## Crystals of space group P4mm that contain silicon, with elastic constant C33, Young's modulus and elastic constant C13

Each of the 13 crystals of space group P4mm that contain silicon in this table has its elastic constant C33, Young's modulus and elastic constant C13 given, calculated with PET-OMat-S in UPET 0.3.1. Some of these crystals exist only on paper, and calculations like these do not tell whether all of them can be made.

| crystal | C33 (GPa) | Young's modulus (GPa) | C13 (GPa) |
|---|---|---|---|
| PdPtSiGe | 313.12 | 117.8 | 113.57 |
| CoNiSiSn | 149.79 | 99.9 | 112.04 |
| Na2Al2SiSn | 54.46 | 42.8 | 17.67 |
| VWSi3Ge | 363.76 | 325.6 | 89.08 |
| Ni2Pd2SiGe | 295.87 | 146.8 | 127.74 |
| Ba2Pd4Si3P | 111.81 | 106.5 | 55.07 |
| W2Mo2Si7Ge | 444.88 | 369.0 | 98.46 |
| ZrHfCu2Si4 | 190.04 | 201.3 | 78.38 |
| Pd3PtSi4 | 307.64 | 129.7 | 117.97 |
| Zr2V2SiGe | 282.36 | 140.8 | 87.02 |
| CoNi2RuSi8 | 196.75 | 123.7 | 137.43 |
| NiPdSi2 | 301.01 | 143.3 | 122.93 |
| CeDyFe2Si2 | 114.57 | 118.1 | 54.71 |

Crystals with a higher Young's modulus mostly have a higher elastic constant C33 too. Compare ZrHfCu2Si4 and PdPtSiGe. The Young's modulus of ZrHfCu2Si4 is higher, 201.3 GPa against 117.8 GPa, but its elastic constant C33 is lower: 190.04 GPa against 313.12 GPa. The 5 crystals that contain germanium have a mean elastic constant C33 of 340.00 GPa. The others average 178.26 GPa. PdPtSiGe (Young's modulus 117.8 GPa) and CeDyFe2Si2 (Young's modulus 118.1 GPa) are nearly level in Young's modulus. In elastic constant C33 they differ clearly, 313.12 GPa against 114.57 GPa.